Calculated maximum zone-centre phonon frequency without LO shift, volume per atom and density of states near the Fermi level for crystals of two elements

Using the unnamed code and PBEsol, the maximum zone-centre phonon frequency without LO shift, volume per atom and density of states near the Fermi level were calculated for 8 crystals of two elements, as listed in the table below.

```
crystal    structure  max. phonon at Γ, no LO shift (cm⁻¹)  volume per atom (Å³)  DOS within 0.2 eV of the Fermi level (states/eV per atom)
In2O3          P-4m2                                598.48                 14.06                                                      0.251
Si7Sn           P3m1                                483.22                 21.55                                                      0.101
NbW5            Cmmm                                230.41                 15.94                                                      0.418
Th2Ge         I4/mcm                                172.65                 26.73                                                      0.731
PaC        rock salt                                382.50                 15.88                                                      0.825
LaN2          I4/mmm                               1255.98                 14.01                                                      0.645
Zn2Si    cubic Laves                                299.59                 15.23                                                      0.384
CuS        NiAs type                                273.58                 14.20                                                      0.700
```

As a rule, the volume per atom goes down as the maximum zone-centre phonon frequency without LO shift goes up, though not in every case. Si7Sn does not fit this tendency. Its maximum zone-centre phonon frequency without LO shift is higher than that of CuS (483.22 cm⁻¹ against 273.58 cm⁻¹), yet its volume per atom is larger (21.55 Å³ against 14.20 Å³). LaN2 has the highest maximum zone-centre phonon frequency without LO shift in the table, at 1255.98 cm⁻¹, and Th2Ge the lowest, at 172.65 cm⁻¹.